This table lists the surface energy, ionisation energy, electron affinity and mean nearest-neighbour distance of 12 films that contain antimony. All values were calculated with PBE in VASP 6.6.1.

| crystal | crystal structure | film | surface energy (J/m²) | ionisation energy (eV) | electron affinity (eV) | mean nearest-neighbour distance (Å) |
|---|---|---|---|---|---|---|
| SrSb2O6(11-20) | P-31m | 5.4 Å | 0.95 | 6.55 | 4.316 | 1.9927 |
| Al3SbAsP(11-20) | P3m1 | 4.1 Å | 0.49 | 5.55 | 3.689 | 2.4035 |
| Al4SbAs3(11-20) | R3m | 4.1 Å | 0.50 | 5.49 | 3.694 | 2.4494 |
| Al4SbAs2P(11-20) | R3m | 10.2 Å | 0.61 | 5.00 | 4.484 | 2.4521 |
| SbAsTe2S(010) | C2/m | 8.1 Å | 0.11 | 4.86 | 3.885 | 2.5102 |
| Al3GaSb4(11-20) | R3m | 8.8 Å | 0.50 | 4.78 | 4.028 | 2.6827 |
| Al2GaSb3(11-20) | P3m1 | 8.8 Å | 0.50 | 4.75 | 4.000 | 2.6825 |
| Al2Ga2InSb5(11-20) | R3m | 6.7 Å | 0.46 | 4.73 | 4.571 | 2.7068 |
| AlGa2Sb2As(100) | Imm2 | 6.4 Å | 0.54 | 4.70 | 4.651 | 2.5903 |
| PdSbTe(001) | P2_13 | 6.6 Å | 0.42 | 4.65 | 4.609 | 2.6720 |
| SrCd2Sb2(11-20) | P-3m1 | 7.2 Å | 0.45 | 4.02 | 3.650 | 2.9714 |
| Li2AgSb(100) | Cmcm | 4.0 Å | 0.42 | 2.97 | 2.769 | 2.6614 |

Crystals with a larger mean nearest-neighbour distance tend to have a lower ionisation energy. The tendency does not always hold. For Al2Ga2InSb5(11-20) the mean nearest-neighbour distance is 2.7068 Å, for Li2AgSb(100) it is 2.6614 Å. The ionisation energy of Al2Ga2InSb5(11-20) is 4.73 eV, which is higher than the 2.97 eV of Li2AgSb(100). SrSb2O6(11-20) has the highest ionisation energy in the table, at 6.55 eV. Li2AgSb(100) has the lowest ionisation energy, at 2.97 eV. Compare Al3GaSb4(11-20) with Li2AgSb(100). The mean nearest-neighbour distance is almost equal (2.6827 Å and 2.6614 Å). The ionisation energy is not: 4.78 eV for Al3GaSb4(11-20), 2.97 eV for Li2AgSb(100).